## Table of calculated band gap and lattice parameter c: crystals of space group P6_3mc that contain carbon

The table lists the band gap and lattice parameter c of 8 crystals of space group P6_3mc that contain carbon, calculated with HSE06 in the unnamed plane-wave code.

```
crystal  band gap (eV)  c (Å)
YAlCO              2.2  10.41
YGaCO              2.5  10.47
YInCO              2.0  11.14
YScCO              2.2  11.30
TaAlMoC            0.0  13.51
TiTaAlC            0.0  13.83
ZrTaAlC            0.0  14.27
SiC                2.9  15.08
```

We find no clear link between the lattice parameter c and the band gap in this set. In the series YAlCO 10.41 Å, YGaCO 10.47 Å, YInCO 11.14 Å, one element moves down its group from entry to entry, and the lattice parameter c increases every time. The lattice parameter c ranges from 10.41 Å for YAlCO to 15.08 Å for SiC.